For 14 point defects in crystals that contain zirconium, defect formation energy, outward shift of the neighbours and maximum shift of a host atom were computed with VASP at the r2SCAN level and are collected below.

| crystal | crystal structure | defect | defect formation energy (eV) | mean outward shift of neighbours (Å) | max. shift of a host atom (Å) |
|---|---|---|---|---|---|
| Zr2CS | P6_3/mmc | S vacancy, cell of 31 atoms | 4.506 | 0.006 | 0.03 |
| ZrTi2N3 | I4/mmm | N vacancy (next to 2 Ti and 4 Zr), cell of 29 atoms | 3.398 | 0.027 | 0.06 |
| ZrW2 | cubic Laves | Zr-on-W antisite, cell of 24 atoms | 1.588 | 0.051 | 0.06 |
| ZrNb3C2N2 | P3m1 | C vacancy (next to 3 Nb and 3 Zr), cell of 31 atoms | 1.743 | 0.044 | 0.06 |
| LiMg14Zr | Amm2 | Mg vacancy (site 2 of 7), cell of 31 atoms | 1.029 | −0.023 | 0.06 |
| ZrPd3 | Cu3Au type | Pd vacancy, cell of 31 atoms | 2.310 | −0.029 | 0.06 |
| Zr4N3 | R3m | N vacancy (site 1 of 3), cell of 27 atoms | 0.127 | 0.044 | 0.08 |
| ZrNbC2 | R-3m | Zr vacancy, cell of 27 atoms | 6.601 | 0.065 | 0.09 |
| Ba2ZrSnO6 | Fm-3m | Sn vacancy, cell of 39 atoms | 11.935 | 0.097 | 0.10 |
| BaZrO3 | cubic perovskite | Zr vacancy, cell of 39 atoms | 17.344 | 0.101 | 0.11 |
| ZrTiCN | P4/mmm | N vacancy, cell of 31 atoms | 2.875 | 0.132 | 0.17 |
| ZrPtSi | Pnma | Si-on-Pt antisite, cell of 24 atoms | 2.400 | 0.002 | 0.23 |
| ZrCoBi | half-Heusler | Zr-on-Co antisite, cell of 24 atoms | 5.170 | 0.169 | 0.24 |
| ZrC | zinc blende | Zr vacancy, cell of 31 atoms | 7.496 | 0.353 | 0.35 |

With 0.35 Å, the maximum shift of a host atom of the Zr vacancy in ZrC is the largest in the set. At the other end, the S vacancy in Zr2CS has 0.03 Å. Crystals with a larger outward shift of the neighbours tend to have a larger maximum shift of a host atom as well. An exception is the Zr-on-W antisite in ZrW2, whose outward shift of the neighbours of 0.051 Å exceeds that of the Si-on-Pt antisite in ZrPtSi (0.002 Å), yet whose maximum shift of a host atom (0.06 Å) is smaller than that of the Si-on-Pt antisite in ZrPtSi (0.23 Å). The trend is also broken by the S vacancy in Zr2CS, whose outward shift of the neighbours (0.006 Å) is larger than that of the Pd vacancy in ZrPd3 (−0.029 Å) but whose maximum shift of a host atom (0.03 Å) is smaller than the 0.06 Å found for the Pd vacancy in ZrPd3.